Poisson's ratio and mean nearest-neighbour distance of crystals of space group Pmc2_1 that contain nitrogen

For 10 crystals of space group Pmc2_1 that contain nitrogen, the Poisson's ratio and mean nearest-neighbour distance were calculated with PBEsol. The calculations were run in VASP 6.6.1, and the results are collected in the table below. The mean atomic mass requires no calculation of the crystal. It is fixed by the composition. These calculations say nothing about whether every crystal listed can be made. Some of the crystals exist only on paper.

| crystal | mean atomic mass (u) | Poisson's ratio | mean nearest-neighbour distance (Å) |
|---|---|---|---|
| B2PN | 16.7 | 0.15 | 1.690 |
| AlBPN | 20.7 | 0.28 | 1.774 |
| AlBAsN | 31.7 | 0.30 | 1.802 |
| InAlN2 | 42.5 | 0.29 | 1.958 |
| GaInN2 | 53.1 | 0.30 | 1.998 |
| Al2PN | 24.7 | 0.29 | 2.025 |
| AlGaPN | 35.4 | 0.27 | 2.042 |
| ScInN2 | 46.9 | 0.36 | 2.107 |
| AlTlPN | 69.1 | 0.31 | 2.114 |
| GaInAsN | 68.4 | 0.31 | 2.175 |

A higher mean atomic mass usually goes together with a higher Poisson's ratio in this table. The tendency does not hold for InAlN2 and AlBAsN. Of the two, InAlN2 has the higher mean atomic mass, at 42.5 u compared with 31.7 u. Its Poisson's ratio, however, is lower: 0.29 compared with 0.30. AlGaPN and Al2PN likewise do not follow the tendency. With 35.4 u, AlGaPN has a higher mean atomic mass than Al2PN, which reaches 24.7 u. The Poisson's ratio of AlGaPN is nonetheless lower, at 0.27 against 0.29.